### Table of substitution energy and distance to the site's neighbours for gallium-doped crystals that contain palladium

The values in the following table are the substitution energy and distance to the site's neighbours of 10 gallium-doped crystals that contain palladium. I obtained them from PET-MAD-S 1.6 calculations carried out in UPET 0.3.1.

<table>
<tr><th>crystal</th><th>crystal structure</th><th>defect</th><th>substitution energy (eV)</th><th>mean distance to neighbours (Å)</th></tr>
<tr><td>InPd5As</td><td>P4/mmm</td><td>Ga-doped, cell of 28 atoms</td><td>−0.168</td><td>2.51</td></tr>
<tr><td>SrPd2Ge2</td><td>I4/mmm</td><td>Ga-doped, cell of 25 atoms</td><td>−0.095</td><td>2.56</td></tr>
<tr><td>Pd2Si</td><td>P-62m</td><td>Ga-doped, cell of 27 atoms</td><td>−0.059</td><td>2.64</td></tr>
<tr><td>PdPtSi2</td><td>Pmn2_1</td><td>Ga-doped, cell of 32 atoms</td><td>−0.406</td><td>2.64</td></tr>
<tr><td>ZnAl4Pd</td><td>I422</td><td>Ga-doped, cell of 24 atoms</td><td>0.127</td><td>2.64</td></tr>
<tr><td>Pd2Ge</td><td>P-62m</td><td>Ga-doped, cell of 27 atoms</td><td>−0.342</td><td>2.64</td></tr>
<tr><td>LaYZn5Pd5</td><td>P3m1</td><td>Ga-doped, cell of 36 atoms</td><td>−0.185</td><td>2.68</td></tr>
<tr><td>PdPtSiGe</td><td>P2_1/m</td><td>Ga-doped, cell of 32 atoms</td><td>−0.686</td><td>2.69</td></tr>
<tr><td>CuPdSi2Ge2</td><td>R3m</td><td>Ga-doped, cell of 24 atoms</td><td>−0.845</td><td>2.76</td></tr>
<tr><td>AuPd</td><td>P4/nmm</td><td>Ga-doped, cell of 32 atoms</td><td>−1.687</td><td>2.80</td></tr>
</table>

The distance to the site's neighbours ranges from 2.51 Å for Ga-doped InPd5As to 2.80 Å for Ga-doped AuPd. I see a general tendency for the distance to the site's neighbours to be smaller in crystals whose substitution energy is higher. The tendency does not hold for Ga-doped ZnAl4Pd and Ga-doped InPd5As: with 0.127 eV the substitution energy of Ga-doped ZnAl4Pd is higher than the −0.168 eV of Ga-doped InPd5As, while the distance to the site's neighbours of Ga-doped ZnAl4Pd, 2.64 Å, is larger than that of Ga-doped InPd5As, 2.51 Å.

The defect energies are for neutral defects, with atoms exchanged with the pure elements.